Density, lattice parameter c, band gap and mean nearest-neighbour distance for crystals of space group Immm that contain palladium

The density, lattice parameter c, band gap and mean nearest-neighbour distance given here for 6 crystals of space group Immm that contain palladium come from optB88-vdW calculations in CP2K 2026.2.

```
crystal  density (g/cm³)  c (Å)  band gap (eV)  mean nearest-neighbour distance (Å)
K2PdS2               3.4  9.322           0.99                               2.7372
K2PdSe2              4.2  9.648           0.72                               2.8605
K2PdO2               4.4  8.503           1.40                               2.3512
VPd2                10.1  8.324           0.00                               2.6975
NbPd2               10.6  8.454           0.00                               2.8121
TaPd2               13.7  8.495           0.00                               2.7930
```

- Where the density is higher, the band gap is mostly smaller.
- The tendency fails for K2PdO2 compared with K2PdS2: density 4.4 g/cm³ against 3.4 g/cm³, yet band gap 1.40 eV against 0.99 eV, so its band gap is larger despite its higher density.
- Averaged over the 3 crystals that contain potassium, the band gap is 1.04 eV. Over the others it is 0.00 eV.